For 9 films that contain aluminium, the surface energy and band gap given here were computed with PBEsol, using Quantum ESPRESSO.

\begin{tabular}{lrrrr}
\hline
crystal & crystal structure & film & surface energy (J/m²) & band gap (eV) \\
\hline
AlIn4As5(100) & I-4m2 & 8.5 Å & 0.58 & 0.92 \\
Al3In2As4P(010) & Imm2 & 4.1 Å & 0.60 & 1.59 \\
Al5Sb2P3(100) & I-4m2 & 8.1 Å & 0.75 & 0.55 \\
AlGa3As3P(010) & Cm & 9.9 Å & 0.76 & 0.71 \\
Al3Cu2Ag(100) & C2 & 4.5 Å & 0.80 & 0.00 \\
AlP(0001) & R-3m & 6.6 Å & 0.81 & 1.50 \\
AlGa4AsP4(11-20) & R3m & 7.8 Å & 0.84 & 1.10 \\
AlNiCu2(11-20) & R-3m & 6.5 Å & 1.61 & 0.00 \\
AlGaInN3(010) & Cm & 9.8 Å & 1.74 & 1.24 \\
\hline
\end{tabular}

Plotted against each other, the band gap and the surface energy of these crystals scatter without a clear trend. Separating out the 4 crystals that contain arsenic gives a mean surface energy of 0.69 J/m² for that group and 1.14 J/m² for the remainder. The highest surface energy in the set belongs to AlGaInN3(010) (1.74 J/m²), and the lowest belongs to AlIn4As5(100) (0.58 J/m²).